Using VASP with SG4, band gaps were computed for 6 crystals that contain molybdenum, and these values make up the table below. Before these calculations, all structures were relaxed with a different method, r2SCAN+rVV10. Only the mean atomic mass was obtained without calculation, simply from the formula.

```
crystal   structure  mean atomic mass (u)  band gap (eV)
WMoO6            Pm                    47          1.505
MoS2            R3m                    53          0.918
Mo4TeS7         R3m                    61          0.916
Mo4Te5S3         Cm                    93          0.835
MoTe2           R3m                   117          0.790
Mo2Te3S          Cm                   101          0.772
```

At the top of the range stands WMoO6, with a band gap of 1.505 eV. At the bottom stands Mo2Te3S, with 0.772 eV. As a rule, though not without exceptions, a larger band gap goes with a lower mean atomic mass in this table. MoTe2 runs against this trend. Its band gap is larger than that of Mo2Te3S (0.790 eV against 0.772 eV), yet its mean atomic mass is higher (117 u against 101 u).